The table gives the density and formation energy of 15 crystals that contain zirconium, all of which I computed at the PET-OMat-S level using UPET.

```
crystal        structure  density (g/cm³)  formation energy (eV/atom)
ZrHf2NbSi4          Pmmm             7.80                      -0.447
Zr2Si3Ge            C2/m             5.45                      -0.637
ZrHf3Nb2C3N3          Pm            10.37                      -1.278
LuZrPt4            F-43m            16.06                      -0.952
ZrTi4N5             R-3m             5.79                      -1.758
Y2ZrHf2Ti3          Fmm2             6.99                       0.159
Zr2NbN3            P-3m1             7.48                      -1.529
ZrRu2           P6_3/mmc             9.81                      -0.374
ZrTaNb2N4           P4mm             9.49                      -1.166
ZrHfC2              R-3m             9.53                      -0.959
Zr3Al         Cu3Au type             5.93                      -0.298
ScZrPt4            F-43m            14.37                      -0.898
ZrInNiAu            P4mm            10.24                      -0.348
Zr4Mo2BN           P-3m1             7.30                      -0.324
Zr3Ag3Hg2           Pmm2            10.08                       0.021
```

Sorting the crystals by density reveals no clear pattern in the formation energy. Of all entries, LuZrPt4 has the highest density (16.06 g/cm³) and Zr2Si3Ge the lowest (5.45 g/cm³). Although the density of ZrHf3Nb2C3N3 (10.37 g/cm³) is close to that of ZrInNiAu (10.24 g/cm³), their formation energies differ markedly, at -1.278 eV/atom and -0.348 eV/atom.